## Calculated density and mean nearest-neighbour distance for crystals of space group Pm-3m

The values in this table are density and mean nearest-neighbour distance for 9 crystals of space group Pm-3m, calculated in the unnamed code at the r2SCAN+SOC level. The mean atomic mass in the table is not a calculated result. It follows directly from the formula.

| crystal | mean atomic mass (u) | density (g/cm³) | mean nearest-neighbour distance (Å) |
|---|---|---|---|
| Hf3InN4 | 88.3 | 12.22 | 2.29 |
| Hf3TaC4 | 95.6 | 13.17 | 2.29 |
| HfIn3N4 | 72.4 | 9.42 | 2.34 |
| Hf4O | 146.0 | 13.38 | 2.43 |
| Zr4O | 76.2 | 6.72 | 2.46 |
| Al3InSe4 | 64.0 | 4.91 | 2.79 |
| La3YO | 104.3 | 6.19 | 2.81 |
| AlIn3Se4 | 85.9 | 5.91 | 2.89 |
| Sr3BiP | 100.6 | 4.37 | 3.12 |

On the whole, the density goes down as the mean nearest-neighbour distance goes up: where the mean nearest-neighbour distance is larger, the density is usually lower. Hf4O and Hf3InN4 are a case where the trend breaks. Although Hf4O has the larger mean nearest-neighbour distance, at 2.43 Å versus 2.29 Å, its density is higher, at 13.38 g/cm³ versus 12.22 g/cm³. Hf4O and Zr4O almost match in mean nearest-neighbour distance (2.43 Å, 2.46 Å), and still the density separates them clearly (13.38 g/cm³, 6.72 g/cm³).